The table below lists the change in volume per atom and distance to the site's neighbours of 18 point defects in crystals that contain antimony. All values were calculated with LDA in CP2K.

| crystal | crystal structure | defect | change in volume (%) | mean distance to neighbours (Å) |
|---|---|---|---|---|
| Sb2TeSe2 | R3m | 25% I, −1% biaxial strain in the (0001) plane | 1.41 | 3.12 |
| CoSb3 | Im-3 | 12.5% Ni | 0.75 | 2.53 |
| Al5InSb6 | Pm | 16.7% Sn | 0.05 | 2.67 |
| CsSbO3 | cubic perovskite | 12.5% Sn | -0.14 | 2.12 |
| AlIn2SbP2 | Imm2 | Ge-doped, cell of 30 atoms | -1.55 | 2.51 |
| BiSb5Te6Se3 | Cm | Cd-doped, cell of 30 atoms | -1.07 | 2.93 |
| Ge2Sb2Te5 | P-3m1 | Pb-doped, cell of 36 atoms | -0.32 | 3.12 |
| LaSb2As3 | Amm2 | 16.7% Sn, +1.5% biaxial strain in the (10-10) plane | 1.46 | 3.01 |
| SnSb2Te4 | R-3m | 14.3% Ga | -0.95 | 3.02 |
| SbTe | P-3m1 | I-doped, cell of 36 atoms | 0.73 | 3.34 |
| GeSb4Te7 | P-3m1 | 25% Ti | -4.22 | 2.83 |
| GaSb | wurtzite | 12.5% Ge | 1.12 | 2.68 |
| Sb2TeSeS | R3m | Cl-doped, −1.5% biaxial strain in the (0001) plane, cell of 35 atoms | 0.56 | 2.99 |
| AlInSbAs | R3m | 25% Si | -0.86 | 2.71 |
| Sb2Te3 | R-3m | 4.76% Bi, +3% biaxial strain in the (0001) plane | 0.69 | 3.04 |
| InSb | wurtzite | 6.25% Cd | -0.71 | 2.76 |
| Ga3In2SbAs4 | R3m | 16.7% Cd | -0.33 | 2.57 |
| GaIn2Sb2As | Imm2 | 10% Cd | -0.42 | 2.71 |

Of all entries, I-doped SbTe shows the largest distance to the site's neighbours, at 3.34 Å, while CsSbO3 with 12.5% Sn shows the smallest distance to the site's neighbours, at 2.12 Å. For these crystals, the distance to the site's neighbours and the change in volume per atom appear to vary independently of each other. LaSb2As3 with 16.7% Sn and SnSb2Te4 with 14.3% Ga have nearly the same distance to the site's neighbours (3.01 Å and 3.02 Å), but their change in volume per atom differs clearly: 1.46 % for LaSb2As3 with 16.7% Sn and -0.95 % for SnSb2Te4 with 14.3% Ga.